Calculated band gap and effective electron mass of crystals that contain germanium

The table lists the band gap and effective electron mass of 11 crystals that contain germanium. All values were calculated with vdW-DF-cx in SIESTA. The crystal structures were relaxed beforehand with PBEsol.

```
crystal	structure	band gap (eV)	electron mass (mₑ)
Li4GeO4	Cmcm	4.3	0.56
Ge2SnO6	C2	2.7	0.48
GeO2	P4_12_12	3.4	0.47
Si3Ge3N8	R3	3.1	0.39
SiGe5N8	Pm	2.5	0.30
SiGe4SnN8	Pm	1.9	0.26
MgGeN2	Pna2_1	2.9	0.24
SiGeSn2O8	I-4	1.5	0.20
Ge2SnN4	Pm	1.1	0.19
Ge3Sn3N8	R3	0.7	0.14
Cs2GePbI6	Fm-3m	0.7	0.11
```

Where the effective electron mass is larger, the band gap is mostly larger too. Check Ge2SnO6 and Si3Ge3N8 for yourself. Ge2SnO6 has the larger effective electron mass (0.48 mₑ, against 0.39 mₑ for Si3Ge3N8), yet its band gap (2.7 eV) is smaller than that of Si3Ge3N8 (3.1 eV). 5 crystals in the table contain tin. Their mean band gap is 1.6 eV. The others average 2.8 eV. Some of these crystals exist only on paper. Calculations of this kind do not show which can be made.